Crystals that contain hydrogen: band gaps

PBE calculations in FLEUR MaX-R8.1 supplied the band gaps of the 8 crystals that contain hydrogen in the following table. The mean atomic mass is fixed by the composition and is not an outcome of the calculations.

```
crystal   structure  band gap (eV)  mean atomic mass (u)
Mg2FeH6       Fm-3m          1.855                 12.28
Ca2FeH6       Fm-3m          1.425                 15.78
ScH2Cl       P6/mmm          0.000                 20.61
Sr2FeH6       Fm-3m          1.259                 26.35
NaAgPdH4      I-4m2          0.159                 34.47
ZrH        P4_2/mmc          0.000                 46.12
Zr2HF         P-4m2          0.000                 50.61
SnH        P4_2/mmc          0.000                 59.86
```

On the whole, the band gap is smaller where the mean atomic mass is higher. The tendency fails for NaAgPdH4 relative to ScH2Cl: the mean atomic mass is higher for NaAgPdH4 (34.47 u, as against 20.61 u), whereas the band gap is larger (0.159 eV, as against 0.000 eV). Dividing the table by whether the crystals contain iron gives a mean band gap of 1.513 eV for the 3 that do and 0.032 eV for those that do not. Replacing one element by the next member down its group lowers the band gap each time (Mg2FeH6 1.855 eV, Ca2FeH6 1.425 eV, Sr2FeH6 1.259 eV). It is common for PBE to give band gaps below the measured values.